**Results of a calculation of maximum atomic spin moment and maximum gap near the Fermi level for point defects in crystals that contain aluminium**

Collected here are the maximum atomic spin moment and maximum gap near the Fermi level of 14 point defects in crystals that contain aluminium. None of the values is taken from experiment, since each was obtained in an LDA calculation with SIESTA 5.4.2. Before these calculations, the crystal structures had been relaxed with PBEsol.

| crystal | crystal structure | defect | max. spin moment of an atom (μB) | max. gap near the Fermi level (eV) |
|---|---|---|---|---|
| Y2ScAlO6 | P-6m2 | H interstitial, cell of 31 atoms | 0.50 | 1.8 |
| Al3InO6 | R3 | Pb-doped, cell of 40 atoms | 0.23 | 1.9 |
| Al6GaN7 | R3m | 16.7% Hg | 0.74 | 0.5 |
| AlGaO3 | R-3 | Ga vacancy, cell of 39 atoms | 0.42 | 3.9 |
| Al2SeS | – | 4.17% Cd, sheet | 0.23 | 1.5 |
| Al2O3 | R-3c | Al vacancy, cell of 39 atoms | 0.38 | 5.7 |
| AlGaIn2N4 | Pc | In vacancy (site 2 of 2), cell of 31 atoms | 0.44 | 0.4 |
| AlSb | wurtzite | Ti-doped, cell of 36 atoms | 0.98 | 0.5 |
| GaAl3N4 | P-43m | Pb-doped, cell of 32 atoms | 0.16 | 2.1 |
| TaAlO4 | C2/m | P-doped, cell of 36 atoms | 0.66 | 1.3 |
| AlGa2InO6 | Cm | Ga vacancy (site 2 of 2), cell of 29 atoms | 0.62 | 2.0 |
| MnZnAl4Te8 | C2 | Al interstitial, cell of 29 atoms | 4.26 | 0.3 |
| Al3AsP2 | C222 | Ti-doped, cell of 24 atoms | 0.81 | 1.1 |
| ZnAl4CdO8 | Cm | Al vacancy (site 2 of 4), cell of 27 atoms | 0.41 | 2.0 |

At the upper end of the maximum atomic spin moment values stands the Al interstitial in MnZnAl4Te8 with 4.26 μB, and at the lower end stands Pb-doped GaAl3N4 with 0.16 μB. Crystals with a larger maximum gap near the Fermi level tend to have a smaller maximum atomic spin moment, although the trend is not strict. One pair that departs from this trend is the Ga vacancy in AlGaO3 and Pb-doped Al3InO6. Although the maximum gap near the Fermi level of the Ga vacancy in AlGaO3 is larger (3.9 eV compared with 1.9 eV), its maximum atomic spin moment of 0.42 μB is larger than the 0.23 μB found for Pb-doped Al3InO6.